This table collects calculated effective electron mass and minimum direct gap for 13 crystals of space group R-3m, obtained with PBE in FLEUR. Structure relaxation had been done separately with PBEsol.

```
crystal,electron mass (mₑ),minimum direct gap (eV)
LiSbTe2,0.154,0.76
InAlN2,0.188,2.36
CaZnTe2,0.246,1.12
AgBiS2,0.267,1.19
CaPbS2,0.277,1.74
CaGeS2,0.289,1.60
Zn2Al3InO8,0.305,3.01
CsMgCl3,0.420,5.29
SrMgF4,0.504,6.46
SrCdF4,0.540,4.65
RbYS2,0.544,2.93
KYS2,0.557,2.97
LaCuO2,0.748,2.46
```

A larger minimum direct gap mostly goes with a larger effective electron mass in this table. An exception appears when CsMgCl3 is compared with LaCuO2. With a minimum direct gap of 5.29 eV against 2.46 eV, CsMgCl3 has the larger minimum direct gap, while its effective electron mass (0.420 mₑ) is smaller than that of LaCuO2 (0.748 mₑ). The effective electron mass ranges from 0.154 mₑ for LiSbTe2 to 0.748 mₑ for LaCuO2. With a minimum direct gap of 3.01 eV, Zn2Al3InO8 is close to KYS2 at 2.97 eV. The effective electron mass of Zn2Al3InO8, 0.305 mₑ, differs clearly from the 0.557 mₑ of KYS2.